Calculated Debye temperature, mean nearest-neighbour distance, lattice parameter c and c-axis lattice thermal conductivity at 300 K for crystals with the wurtzite structure

Each row is one of 9 crystals with the wurtzite structure. The columns give Debye temperature, mean nearest-neighbour distance, lattice parameter c and c-axis lattice thermal conductivity at 300 K. Every value was calculated with PET-MAD-S 1.6, using UPET.

| crystal | elastic Debye temperature (K) | mean nearest-neighbour distance (Å) | c (Å) | c-axis lattice thermal conductivity at 300 K (W/(m K)) |
|---|---|---|---|---|
| CdSe | 186.96 | 2.654 | 7.07 | 7.8 |
| ZnTe | 224.68 | 2.646 | 7.09 | 25.9 |
| MgSe | 258.26 | 2.578 | 6.82 | 25.9 |
| ZnSe | 272.57 | 2.454 | 6.57 | 19.5 |
| SiGe | 421.43 | 2.402 | 6.48 | 135.7 |
| ZnS | 349.73 | 2.334 | 6.24 | 39.4 |
| MgO | 577.48 | 1.972 | 5.01 | 114.5 |
| AlN | 939.49 | 1.888 | 4.98 | 268.9 |
| SiC | 1098.84 | 1.885 | 5.05 | 413.0 |

For mean nearest-neighbour distance, CdSe leads with 2.654 Å. SiC comes last with 1.885 Å. Sorting by Debye temperature roughly reverses the order by mean nearest-neighbour distance. The crystals with a higher Debye temperature mostly show a smaller mean nearest-neighbour distance. Compare SiGe with ZnS. The Debye temperature of SiGe is higher, at 421.43 K against 349.73 K. The mean nearest-neighbour distance of SiGe is larger, at 2.402 Å against 2.334 Å. This breaks the trend.